None of the numbers below were measured. The minimum direct gaps of these 12 crystals of space group P2_1/c were calculated with HSE06+D3(BJ) in VASP. The crystal structures were relaxed beforehand with r2SCAN+D3(BJ), a different method from the one used for these values. Mean atomic masses need no calculations of this kind, since the formula fixes them.

```
crystal     mean atomic mass (u)  minimum direct gap (eV)
C5F4                        15.1                    4.017
H4C5                         7.1                    4.014
H2C4SN                      12.0                    3.786
H8C9S                        8.2                    3.521
H8SeC9                      10.8                    3.329
As2S3                       49.2                    2.975
C5Cl4                       22.4                    2.966
AuCl3                       75.8                    2.533
H2C3S2                      14.6                    2.217
H10C14SNO                    8.9                    1.959
H2C5S2BrN2                  19.5                    1.952
H9C14NO                      8.3                    1.145
```

Whatever the mean atomic mass, the minimum direct gap seems to go its own way in this table. H8C9S and H9C14NO have nearly the same mean atomic mass, 8.2 u and 8.3 u, but clearly different minimum direct gaps: 3.521 eV against 1.145 eV.